The formation energy, elastic constant C44 and transverse speed of sound of 11 crystals that contain indium are listed in the table below. All values were calculated with PBEsol in VASP.

```
crystal,structure,formation energy (eV/atom),C44 (GPa),transverse speed of sound (km/s)
Sc3InN,Pm-3m,-1.24,88.66,4.19
AlInO3,R-3c,-2.33,93.04,3.47
AlGaIn4As6,P3m1,-0.22,24.02,2.34
InAuSn,half-Heusler,-0.21,15.99,1.30
GaInSb2,R3m,-0.08,21.65,2.04
ZnIn2S4,I-4,-0.64,27.48,2.16
In5SbAs4,I-4m2,-0.16,31.94,2.09
Ga4InP5,I-4,-0.36,61.53,3.33
AlGa2InP4,P-42m,-0.38,56.97,3.36
In2PN,R3m,0.06,27.71,2.35
Ga4InSbAs4,R3m,-0.22,31.01,2.50
```

In most cases, the formation energy is lower where the transverse speed of sound is higher. The tendency does not hold for In2PN and InAuSn. With a transverse speed of sound of 2.35 km/s, In2PN exceeds InAuSn (1.30 km/s), but its formation energy, 0.06 eV/atom, is higher than that of InAuSn, -0.21 eV/atom. The highest formation energy in the table is found for In2PN (0.06 eV/atom), and the lowest formation energy for AlInO3 (-2.33 eV/atom). A mean formation energy of -0.98 eV/atom is obtained for the 3 crystals that contain aluminium, and one of -0.36 eV/atom for the rest.